For this report I calculated the birefringence and formation energy of 7 crystals of two elements, using LDA in VASP, and the results are gathered in the table below.

| crystal | birefringence, extraordinary less ordinary index | formation energy (eV/atom) |
|---|---|---|
| ZrO2 (P4_2/nmc) | -0.1063 | -3.8795 |
| ZrO2 (I4_1/amd) | -0.0475 | -3.8110 |
| LiF (zinc blende) | 0.0000 | -3.1382 |
| SiO2 (P4_12_12) | -0.0046 | -3.1377 |
| MgO (rock salt) | 0.0000 | -3.1349 |
| GaN (wurtzite) | 0.0378 | -0.8115 |
| GaN (NiAs type) | 0.1212 | -0.2302 |

Of the crystals in the table, GaN (NiAs type) has the highest formation energy (-0.2302 eV/atom) and ZrO2 (P4_2/nmc) has the lowest formation energy (-3.8795 eV/atom). In most cases a higher birefringence goes with a higher formation energy. One exception concerns LiF and SiO2. The birefringence is higher for LiF (0.0000) than for SiO2 (-0.0046), while the formation energy of LiF, at -3.1382 eV/atom, is lower than that of SiO2, at -3.1377 eV/atom.